# Maximum shift of a host atom and defect formation energy of point defects in crystals that contain caesium from calculation

Below are 14 point defects in crystals that contain caesium. For each one, VASP 6.6.1 calculations at the PBEsol level give the maximum shift of a host atom and defect formation energy shown.

| crystal | crystal structure | defect | max. shift of a host atom (Å) | defect formation energy (eV) |
|---|---|---|---|---|
| Cs2SnCl6 | Fm-3m | H interstitial, cell of 37 atoms | 0.6 | 1.042 |
| CsRbB2C14 | Imm2 | B interstitial, cell of 37 atoms | 0.7 | 5.806 |
| CsRbH2 | P4/mmm | Rb-on-Cs antisite, cell of 32 atoms | 0.1 | 0.092 |
| CsTiF3 | cubic perovskite | Ti vacancy, cell of 39 atoms | 0.2 | -1.703 |
| CsCl | rock salt | Cs vacancy, cell of 31 atoms | 0.2 | 5.214 |
| CsI | rock salt | Cs-on-I antisite, cell of 32 atoms | 0.3 | 1.519 |
| CsOs2O6 | Fd-3m | Cs vacancy, cell of 35 atoms | 0.2 | 3.687 |
| Cs3P2Cl9 | P-3m1 | Cs vacancy (site 2 of 2), cell of 27 atoms | 0.2 | 4.151 |
| CsMnCl3 | R3m | Cl vacancy (site 1 of 3), cell of 29 atoms | 0.3 | 3.378 |
| CsSi | Cmcm | N interstitial, cell of 37 atoms | 0.3 | -0.259 |
| Cs5Br2Cl3 | Cmmm | Br-on-Cl antisite (site 2 of 2), cell of 30 atoms | 0.1 | 0.193 |
| Cs2SbCl6 | I4_1/amd | Cs vacancy, cell of 35 atoms | 0.1 | 3.976 |
| Cs2HfF6 | P-3m1 | Cs vacancy, cell of 26 atoms | 0.2 | 7.149 |
| CsKCl2 | Cmcm | Cs-on-K antisite, cell of 32 atoms | 0.2 | 0.255 |

The Cs vacancy in Cs2HfF6 has the highest defect formation energy in the table, 7.149 eV, and the Ti vacancy in CsTiF3 has the lowest, -1.703 eV. Knowing the defect formation energy of a crystal here tells you little about its maximum shift of a host atom. The defects here are neutral, and the pure elements serve as the reference for the exchanged atoms.